The table below lists the change in volume per atom, substitution energy and distance to the site's neighbours of 11 scandium-doped crystals, all calculated with rVV10 in the unnamed code.

```
crystal     crystal structure                      defect  change in volume (%)  substitution energy (eV)  mean distance to neighbours (Å)
ThBaBr6                  Pmma  Sc-doped, cell of 32 atoms                  -1.2                      3.37                             3.04
WMoTe3S                  P3m1  Sc-doped, cell of 24 atoms                   1.2                     -0.37                             2.85
Zr2TiWTe8                 P-1  Sc-doped, cell of 36 atoms                   0.3                     -0.45                             2.89
TaMoTeSe3                P3m1  Sc-doped, cell of 24 atoms                   2.0                     -0.59                             2.77
TiTe2               CdI2 type  Sc-doped, cell of 27 atoms                   1.3                     -0.91                             2.89
TaS2                     R-3m  Sc-doped, cell of 24 atoms                   1.5                     -1.88                             2.54
In2Te3                   R-3m  Sc-doped, cell of 35 atoms                   0.3                     -1.99                             2.98
Ge2BiSbTe5                R3m  Sc-doped, cell of 36 atoms                  -0.7                     -2.20                             3.00
PtSe2               CdI2 type  Sc-doped, cell of 27 atoms                   3.5                     -2.23                             2.68
Bi4Sb2Te9                C2/m  Sc-doped, cell of 30 atoms                  -0.7                     -2.54                             3.01
SnS2                     R-3m  Sc-doped, cell of 36 atoms                  -1.4                     -2.58                             2.61
```

In this table the substitution energy and the distance to the site's neighbours show no clear relation to each other. The substitution energy is highest for Sc-doped ThBaBr6 (3.37 eV) and lowest for Sc-doped SnS2 (-2.58 eV).